Crystals of two elements and their calculated Fermi velocity and Poisson's ratio

Calculated values of the Fermi velocity and Poisson's ratio for 12 crystals of two elements are summarized below. The calculations used LDA as implemented in Quantum ESPRESSO.

\begin{tabular}{lrr}
\hline
crystal & mean Fermi velocity (×10⁵ m/s) & Poisson's ratio \\
\hline
ZrAu2 (I4/mmm) & 2.505 & 0.402 \\
TiTc (CsCl type) & 6.303 & 0.335 \\
LaTl (CsCl type) & 2.667 & 0.385 \\
NiSi2 (fluorite) & 6.642 & 0.352 \\
HfH2 (I4/mmm) & 5.136 & 0.393 \\
YHg (CsCl type) & 3.139 & 0.354 \\
TiIr3 (Cu3Au type) & 5.046 & 0.263 \\
LaCd (CsCl type) & 3.504 & 0.355 \\
CoSi2 (fluorite) & 7.686 & 0.333 \\
TiRe (CsCl type) & 6.766 & 0.342 \\
HfAu2 (I4/mmm) & 3.011 & 0.399 \\
TiN (rock salt) & 7.431 & 0.231 \\
\hline
\end{tabular}

Crystals with a higher Fermi velocity tend to have a lower Poisson's ratio, although the trend is not strict. NiSi2 runs against this trend. Its Fermi velocity is higher than that of TiIr3 (6.642 ×10⁵ m/s against 5.046 ×10⁵ m/s), yet its Poisson's ratio is higher (0.352 against 0.263).